## Formation energy, density and volume per atom for a set of crystals that contain niobium

Table 1 lists the formation energy, density and volume per atom of 9 crystals that contain niobium, calculated at the PBE level with VASP. Only the mean atomic mass is derived from the formula, not from the calculations.

```
crystal	structure	formation energy (eV/atom)	density (g/cm³)	mean atomic mass (u)	volume per atom (Å³)
TaNbSb2	Cm	-0.0518	10.03	129	21.4
TaNbAg2S6	Pmc2_1	-0.6321	4.88	68	23.2
Zr2HfNbO8	I-42m	-3.1617	7.09	48	11.4
Hf5NbN6	C2/m	-1.6461	12.83	89	11.5
Hf3Nb2C5	I4/mmm	-0.8587	10.82	78	12.0
Hf3Nb2N5	R-3m	-1.4538	11.62	79	11.3
Ti6NbN7	R-3m	-1.6342	5.81	34	9.8
Nb4Pt3P8	P-4m2	-0.4746	8.55	80	15.6
NbPO4	Cmcm	-2.1921	4.59	31	11.3
```

Crystals with a higher mean atomic mass tend to have a higher density as well. One departure from this trend involves TaNbSb2 and Hf3Nb2N5: although the mean atomic mass of TaNbSb2 is higher (129 u versus 79 u), its density, 10.03 g/cm³, is lower than that of Hf3Nb2N5, 11.62 g/cm³. TaNbSb2 is less dense than Hf3Nb2N5 even though its atoms are heavier on average. The reason is the volume per atom, 21.4 Å³ for TaNbSb2 against 11.3 Å³ for Hf3Nb2N5, which enters the density as the divisor of the mean atomic mass.